# Calculated maximum atomic spin moment, degree of spin polarisation near the Fermi level and density of states near the Fermi level for crystals of four elements

The table below lists the maximum atomic spin moment, degree of spin polarisation near the Fermi level and density of states near the Fermi level of 8 crystals of four elements, calculated with PBEsol in VASP. The structures used here come from an earlier relaxation with LDA. Unlike the other columns, the mean atomic mass is not computed but simply read off from the formula.

| crystal | structure | max. spin moment of an atom (μB) | degree of spin polarisation (%) | mean atomic mass (u) | DOS within 0.2 eV of the Fermi level (states/eV per atom) |
|---|---|---|---|---|---|
| BaLaFe2O6 | Fm-3m | 2.63 | 50.16 | 48.39 | 0.33 |
| Cu2GeSnO6 | R3 | 0.65 | 99.80 | 41.44 | 0.57 |
| KTiSeS | Pmm2 | 0.84 | 82.98 | 49.50 | 0.63 |
| GaFeAg2Te4 | I-4 | 2.75 | 12.73 | 106.46 | 0.64 |
| RbTiSeS | Pmm2 | 0.84 | 84.32 | 61.09 | 0.64 |
| CsTiSeS | Pmm2 | 0.82 | 80.98 | 72.95 | 0.69 |
| MnCoNi3Pt3 | P-4m2 | 3.06 | 48.39 | 109.40 | 1.32 |
| MnCoNi3Pd3 | P-4m2 | 3.20 | 65.42 | 76.15 | 1.41 |

MnCoNi3Pd3 has the highest density of states near the Fermi level in the table, at 1.41 states/eV per atom, and BaLaFe2O6 the lowest, at 0.33 states/eV per atom. A higher density of states near the Fermi level tends to come with a higher mean atomic mass in this table. It does not hold for CsTiSeS and GaFeAg2Te4. Here the crystal with the higher density of states near the Fermi level, CsTiSeS (0.69 states/eV per atom against 0.64 states/eV per atom), is also the one whose mean atomic mass is lower (72.95 u against 106.46 u). In the series KTiSeS 0.63 states/eV per atom, RbTiSeS 0.64 states/eV per atom, CsTiSeS 0.69 states/eV per atom, only one element changes, moving down its group, and the density of states near the Fermi level goes up at every step. Although the density of states near the Fermi level is almost the same for KTiSeS and GaFeAg2Te4, at 0.63 states/eV per atom and 0.64 states/eV per atom, the mean atomic mass differs clearly: 49.50 u against 106.46 u.